### Table of mean nearest-neighbour distances for crystals that contain tantalum

For 9 crystals that contain tantalum, the mean nearest-neighbour distances were calculated with PET-MAD-S 1.6 using UPET 0.3.1, and the results are collected in the following table. The mean atomic mass is not a result of the calculations. It follows directly from the chemical formula.

\begin{tabular}{lrrr}
\hline
crystal & structure & mean atomic mass (u) & mean nearest-neighbour distance (Å) \\
\hline
Ta2RuOs & Imm2 & 163 & 2.70 \\
ZrTaZnPt & P4mm & 133 & 2.77 \\
Ta2Se3 & P2\_1/m & 120 & 2.58 \\
TaNbRu2 & P4mm & 119 & 2.70 \\
TaNb3N4 & Pmm2 & 64 & 2.22 \\
TaVC2 & P4/mmm & 64 & 2.17 \\
TaNb4CrN6 & P3m1 & 57 & 2.19 \\
TaNbO5 & I4mm & 51 & 1.90 \\
TaNbAl2O8 & Cm & 38 & 1.83 \\
\hline
\end{tabular}

Crystals with a higher mean atomic mass tend to have a larger mean nearest-neighbour distance as well, although the relation is not strict. Not every pair follows this rule. With 163 u against 133 u, Ta2RuOs has a higher mean atomic mass than ZrTaZnPt, but its mean nearest-neighbour distance is smaller: 2.70 Å compared with 2.77 Å.